**Computed distance to the site's neighbours and change in volume per atom for point defects in crystals that contain silver**

The table below lists the distance to the site's neighbours and change in volume per atom of 10 point defects in crystals that contain silver, all calculated with PET-MAD-S 1.6 in UPET.

```
crystal,crystal structure,defect,mean distance to neighbours (Å),change in volume (%)
CaAgGe,P-62m,11.1% In,3.1508,1.069
AgAu3,I4/mmm,"In-doped, cell of 32 atoms",2.9434,0.579
AlAgTe2,Pm,25% Cd,2.8956,1.292
Cu3Ag3Sn2,Pmm2,25% In,2.8905,-0.663
InAgS2,Fdd2,"Pb-doped, −1% biaxial strain in the (110) plane, cell of 32 atoms",2.8058,2.367
Zn3Ga2Ag3,Amm2,"Li-doped, cell of 32 atoms",2.8031,-0.322
MgAgSb,half-Heusler,"S-doped, cell of 24 atoms",2.7898,-1.208
Li2InAg,F-43m,"Cu-doped, cell of 32 atoms",2.7421,-1.532
AgCl,R-3m,"25% S, −3% biaxial strain in the (111) plane",2.7311,-4.268
In2Ag3BiO6,C2/m,"Al-doped, cell of 36 atoms",1.9582,-3.225
```

For distance to the site's neighbours, the extremes are CaAgGe with 11.1% In (3.1508 Å), with the largest value, and Al-doped In2Ag3BiO6 (1.9582 Å), with the smallest value. Crystals with a larger distance to the site's neighbours tend to have a larger change in volume per atom as well, though there are exceptions. Counterexample: In-doped AgAu3, distance to the site's neighbours 2.9434 Å, change in volume per atom 0.579 %, against Pb-doped InAgS2, distance to the site's neighbours 2.8058 Å, change in volume per atom 2.367 %. The distance to the site's neighbours is larger for In-doped AgAu3, the change in volume per atom smaller.